I ran MACE-MPA-0 calculations in MACE 0.3.16 for 9 point defects in crystals that contain tin. The table gives their outward shift of the neighbours and maximum shift of a host atom.

```
crystal,crystal structure,defect,mean outward shift of neighbours (Å),max. shift of a host atom (Å)
SiGeSn,P3m1,"Si vacancy (next to 4 Sn), cell of 23 atoms",-0.308,0.34
Si4SnC5,R3m,"C vacancy (site 4 of 5), cell of 39 atoms",-0.089,0.13
Sn2TeSe,R-3m,"Sn vacancy, cell of 27 atoms",0.064,0.17
Si5GeSn2,Cmm2,"Si-on-Sn antisite, cell of 32 atoms",-0.179,0.18
FeRu2Sn,Heusler,"Ru vacancy, cell of 31 atoms",-0.073,0.14
Si4Ge5Sn,Imm2,"Si vacancy (site 2 of 2), cell of 29 atoms",-0.294,0.66
Sr2SnS4,Ama2,"S-on-Sn antisite, cell of 28 atoms",-0.149,0.67
SiGe7Sn4,P3m1,"Si-on-Ge antisite (site 7 of 7), cell of 36 atoms",-0.048,0.05
PtSnS4,Imma,"S-on-Pt antisite, cell of 24 atoms",0.035,0.05
```

Maximum shift of a host atom and outward shift of the neighbours mostly move in opposite directions. Where the maximum shift of a host atom is larger, the outward shift of the neighbours is usually smaller. The Sn vacancy in Sn2TeSe and the C vacancy in Si4SnC5 go against this. The Sn vacancy in Sn2TeSe has the larger maximum shift of a host atom, 0.17 Å against 0.13 Å. Yet its outward shift of the neighbours is larger, 0.064 Å against −0.089 Å. The mean outward shift of the neighbours is −0.207 Å for the 4 crystals that contain germanium. It is −0.042 Å for all others.